For 8 crystals of four elements, product of resistivity and mean free path and mean nearest-neighbour distance were calculated with r2SCAN in VASP and are tabulated below.

| crystal | resistivity × mean free path (×10⁻¹⁶ Ω m²) | mean nearest-neighbour distance (Å) |
|---|---|---|
| InAu2SnSb (P3m1) | 10.0 | 2.812 |
| WMoSiN (Pmm2) | 15.2 | 2.268 |
| TiCuPtW (P4mm) | 10.4 | 2.647 |
| ZrNb2CN2 (I4/mmm) | 7.8 | 2.202 |
| ZrMo2CN2 (P3m1) | 10.0 | 2.173 |
| AlInSbN (R3m) | 39.5 | 2.157 |
| ZrNb2CN2 (Imm2) | 9.1 | 2.210 |
| HfMoCN (P3m1) | 16.5 | 2.211 |

Among these crystals, AlInSbN shows the largest product of resistivity and mean free path and ZrNb2CN2 (I4/mmm) the smallest, with 39.5 ×10⁻¹⁶ Ω m² and 7.8 ×10⁻¹⁶ Ω m². Product of resistivity and mean free path and mean nearest-neighbour distance show no clear relation in this table. Averaged over the 3 crystals that contain zirconium, the product of resistivity and mean free path is 9.0 ×10⁻¹⁶ Ω m². The remaining crystals average 18.3 ×10⁻¹⁶ Ω m².

Calculations of this kind cannot confirm that every crystal here can be made. Some exist only on paper.